Crystals of space group P-3m1 that contain copper, calculated formation energy and net spin moment per atom

The table lists the formation energy and net spin moment per atom of 10 crystals of space group P-3m1 that contain copper, calculated with PBEsol in GPAW.

```
crystal     formation energy (eV/atom)  net moment per atom (μB)
Co2Cu                           0.0761                      1.06
CoCu                            0.0621                      0.80
CoCu5                           0.0540                      0.26
Co3Cu                           0.0353                      1.16
Co6Cu                           0.0353                      1.34
NiCu                            0.0318                      0.21
MnCo2CuGe2                     −0.1294                      0.60
Fe5CuSe6                       −0.1310                      0.40
ZnCu2SiO4                      −1.0228                      0.00
Ba2CoCuO6                      −1.5953                      0.00
```

Crystals with a higher formation energy generally have a larger net spin moment per atom as well. CoCu departs from this tendency: its formation energy is higher than that of Co6Cu (0.0621 eV/atom against 0.0353 eV/atom), yet its net spin moment per atom is smaller (0.80 μB against 1.34 μB). Calculations of this kind do not establish whether all of these crystals can be synthesized, and some of them exist only hypothetically.